The minimum direct gap and lattice parameter a given here for 9 crystals of space group P3m1 that contain tellurium are calculated values, obtained with rev-vdW-DF2 in VASP. No calculation is involved in the mean atomic mass, which is given by the formula of each crystal.

| crystal | mean atomic mass (u) | minimum direct gap (eV) | a (Å) |
|---|---|---|---|
| W2Mo2TeSe7 | 103.3 | 0.88 | 3.331 |
| Mo4Te5Se3 | 104.9 | 0.82 | 3.447 |
| Ga8Te3Se5 | 83.5 | 0.27 | 3.914 |
| Ge3TeSeS | 76.1 | 0.54 | 3.999 |
| ScGe2SbTe5 | 105.6 | 0.42 | 4.215 |
| ScGeSb3Te7 | 114.7 | 0.45 | 4.255 |
| ScGeBi3Te7 | 136.5 | 0.68 | 4.316 |
| GeBi2Sb2Te7 | 135.6 | 0.25 | 4.346 |
| SnPb2TeSe2 | 136.4 | 0.22 | 4.410 |

As a rule, crystals whose lattice parameter a is larger also have a higher mean atomic mass. One departure is seen for Ge3TeSeS, whose lattice parameter a of 3.999 Å is larger than the 3.331 Å of W2Mo2TeSe7, while its mean atomic mass of 76.1 u is lower than the 103.3 u of W2Mo2TeSe7. The 5 crystals that contain selenium have a mean lattice parameter a of 3.820 Å, against 4.283 Å for the remaining ones.